Each row holds one of 7 films that contain tellurium, together with its minimum direct gap, ionisation energy and electron affinity. The values come from HSEsol calculations run in the unnamed plane-wave code. The geometries come from an earlier relaxation with PBEsol.

```
crystal               crystal structure                     film  minimum direct gap (eV)  ionisation energy (eV)  electron affinity (eV)
WTeO6(10-10)                        R-3                    5.9 Å                     3.48                    9.83                    6.38
Zn5TeSe4(100)                     I-4m2                    8.1 Å                     2.54                    5.92                    3.38
Pb5TeSeS3(11-20)                    R3m                    8.6 Å                     1.70                    5.01                    3.34
Hf2Ti2TeO7(100)                       –  12 Å, Te at the surface                     1.25                    5.44                    4.20
Al2TeC(11-20)                       R3m                    9.1 Å                     1.24                    4.86                    3.78
Lu2Tl5Bi3Te10(11-20)                  –  11 Å, Lu at the surface                     1.12                    4.75                    3.95
YbTe(001)                             –  12 Å, Yb at the surface                     1.03                    4.32                    3.29
```

At the top end of the ionisation energy range stands WTeO6(10-10) with 9.83 eV. The bottom end is YbTe(001) with 4.32 eV. Sorting by ionisation energy brings out a trend: the minimum direct gap is mostly larger where the ionisation energy is higher, even if not in every case. Not every pair follows this. Hf2Ti2TeO7(100) has a higher ionisation energy than Pb5TeSeS3(11-20), 5.44 eV against 5.01 eV, yet its minimum direct gap is smaller: 1.25 eV against 1.70 eV.